# Computed minimum direct gaps of crystals of space group I4/mmm

The following table covers 15 crystals of space group I4/mmm. It shows their calculated minimum direct gaps, obtained with HSE06 in VASP 6.6.1. These results rest on structures relaxed with PBE, which is another method than the one used here. The mean atomic mass follows from the formula alone. No calculation of the crystal is needed for it.

| crystal | minimum direct gap (eV) | mean atomic mass (u) |
|---|---|---|
| Sc2InN3 | 1.67 | 41 |
| YSc2InN4 | 1.78 | 44 |
| Bi2SO2 | 2.27 | 96 |
| Sc2TeO2 | 2.49 | 50 |
| Ta2O5 | 3.02 | 63 |
| Zr2N2O | 3.05 | 45 |
| Sc2SeO2 | 3.06 | 40 |
| Ba2TiO4 | 3.38 | 55 |
| Ti3Bi4O12 | 3.45 | 62 |
| Sc2SO2 | 3.49 | 31 |
| Sr2TiO4 | 3.63 | 41 |
| Ba2ZrO4 | 4.77 | 61 |
| Sr3Hf2O7 | 5.47 | 61 |
| K5Br4Cl | 5.55 | 55 |
| Cs2CdF4 | 6.74 | 65 |

The mean atomic mass does not follow the minimum direct gap in any obvious way. Neither one rises or falls with the other across the table. Cs2CdF4 has the largest minimum direct gap in the table, 6.74 eV. At the other end, Sc2InN3 has the smallest minimum direct gap, 1.67 eV.